Crystals of space group P2/m that contain gold and their calculated mean nearest-neighbour distance and lattice parameter c

For 9 crystals of space group P2/m that contain gold, the mean nearest-neighbour distance and lattice parameter c given in the table were obtained from PBEsol calculations performed with SIESTA. The mean atomic mass requires no calculation, as it is fixed by the chemical formula.

```json
[
  {"crystal": "AgAu5", "mean atomic mass (u)": 182.12, "mean nearest-neighbour distance (Å)": 2.871, "c (Å)": 7.054},
  {"crystal": "CuAu3Bi4", "mean atomic mass (u)": 186.30, "mean nearest-neighbour distance (Å)": 2.804, "c (Å)": 7.861},
  {"crystal": "InAu2PdSn4", "mean atomic mass (u)": 136.25, "mean nearest-neighbour distance (Å)": 2.746, "c (Å)": 7.812},
  {"crystal": "CuAu3Sn4", "mean atomic mass (u)": 141.16, "mean nearest-neighbour distance (Å)": 2.733, "c (Å)": 7.357},
  {"crystal": "In6Co2CuAu3", "mean atomic mass (u)": 121.77, "mean nearest-neighbour distance (Å)": 2.723, "c (Å)": 5.519},
  {"crystal": "In4CuAu3", "mean atomic mass (u)": 139.22, "mean nearest-neighbour distance (Å)": 2.718, "c (Å)": 7.487},
  {"crystal": "In6CoCu2Au3", "mean atomic mass (u)": 122.15, "mean nearest-neighbour distance (Å)": 2.698, "c (Å)": 5.534},
  {"crystal": "Ni2CuAuSn4", "mean atomic mass (u)": 106.59, "mean nearest-neighbour distance (Å)": 2.569, "c (Å)": 7.041},
  {"crystal": "CuAu3Si4", "mean atomic mass (u)": 95.85, "mean nearest-neighbour distance (Å)": 2.484, "c (Å)": 6.563}
]
```

- The lattice parameter c ranges from 5.519 Å for In6Co2CuAu3 to 7.861 Å for CuAu3Bi4.
- The lattice parameter c and the mean atomic mass tend to increase together, so that crystals whose lattice parameter c is larger mostly show a higher mean atomic mass.
- This trend does not hold for every pair, however. Of InAu2PdSn4 and AgAu5, InAu2PdSn4 has the larger lattice parameter c (7.812 Å against 7.054 Å), yet its mean atomic mass (136.25 u) is lower than that of AgAu5 (182.12 u).
- An additional exception appears for Ni2CuAuSn4 and In6CoCu2Au3, where the larger lattice parameter c belongs to Ni2CuAuSn4 (7.041 Å, as opposed to 5.534 Å) even though the mean atomic mass of Ni2CuAuSn4 is lower (106.59 u compared with 122.15 u).
- A similar lattice parameter c, 7.861 Å for CuAu3Bi4 and 7.812 Å for InAu2PdSn4, does not imply a similar mean atomic mass: the values are 186.30 u and 136.25 u.